## Point defects in crystals that contain hafnium compared by distance to the site's neighbours and change in volume per atom

Values for distance to the site's neighbours and change in volume per atom of 8 point defects in crystals that contain hafnium come from PBEsol calculations run in the unnamed plane-wave code.

| crystal | crystal structure | defect | mean distance to neighbours (Å) | change in volume (%) |
|---|---|---|---|---|
| Hf3GaC | Cmcm | 8.33% Mn | 2.083 | −2.5 |
| ZrHf3O8 | Pmm2 | 12.5% N | 2.102 | 1.1 |
| ZrHfO4 | I-4m2 | 11.1% Y | 2.210 | 1.0 |
| Zr2HfTiO8 | P2 | F-doped, cell of 48 atoms | 2.222 | 0.7 |
| Zr3HfCN3 | Amm2 | Ti-doped, cell of 32 atoms | 2.235 | −0.9 |
| HfNi2Si2 | I4/mmm | Mn-doped, cell of 25 atoms | 2.247 | 0.2 |
| Zr2HfN3 | C2/m | 16.7% O | 2.344 | 0.3 |
| HfFe2 | cubic Laves | Zr-doped, cell of 24 atoms | 2.894 | 0.2 |

Zr-doped HfFe2 has the largest distance to the site's neighbours (2.894 Å), Hf3GaC with 8.33% Mn the smallest (2.083 Å). Here the distance to the site's neighbours and the change in volume per atom look unrelated. With almost equal distance to the site's neighbours (2.222 Å and 2.235 Å), F-doped Zr2HfTiO8 and Ti-doped Zr3HfCN3 still differ clearly in change in volume per atom (0.7 % and −0.9 %).